### Point defects in crystals that contain silicon: calculated density of states near the Fermi level and distance to the site's neighbours

Using PBE as implemented in the unnamed plane-wave code, we computed the density of states near the Fermi level and distance to the site's neighbours of 9 point defects in crystals that contain silicon. The table below summarizes these values.

\begin{tabular}{lrrrr}
\hline
crystal & crystal structure & defect & DOS within 0.4 eV of the Fermi level (states/eV per atom) & mean distance to neighbours (Å) \\
\hline
Co2Ni3PtSi6 & Pm & 16.7\% Pd & 0.285 & 2.68 \\
ZrSi2 & Cmcm & Mo-doped, cell of 30 atoms & 0.332 & 2.75 \\
CoPtSiGe & Pm & 25\% Ga & 0.374 & 2.64 \\
LiRh2Si2 & P4/mbm & Ge-doped, cell of 30 atoms & 0.271 & 2.65 \\
WSiC2 & P3m1 & 16.7\% Sc & 0.382 & 2.15 \\
Si5C & C2/m & 10\% B & 0.142 & 1.74 \\
Y2AlSi2 & Immm & 10\% Ga & 0.484 & 2.57 \\
NiPdSi2 & P2\_1/m & 12.5\% Ga & 0.301 & 2.58 \\
TaW3Si8 & I4/mmm & As-doped, cell of 24 atoms & 0.221 & 2.69 \\
\hline
\end{tabular}

Of all the entries, Y2AlSi2 with 10% Ga reaches the highest density of states near the Fermi level, 0.484 states/eV per atom, whereas Si5C with 10% B shows the lowest, 0.142 states/eV per atom. The distance to the site's neighbours does not follow the density of states near the Fermi level in any evident way across this set.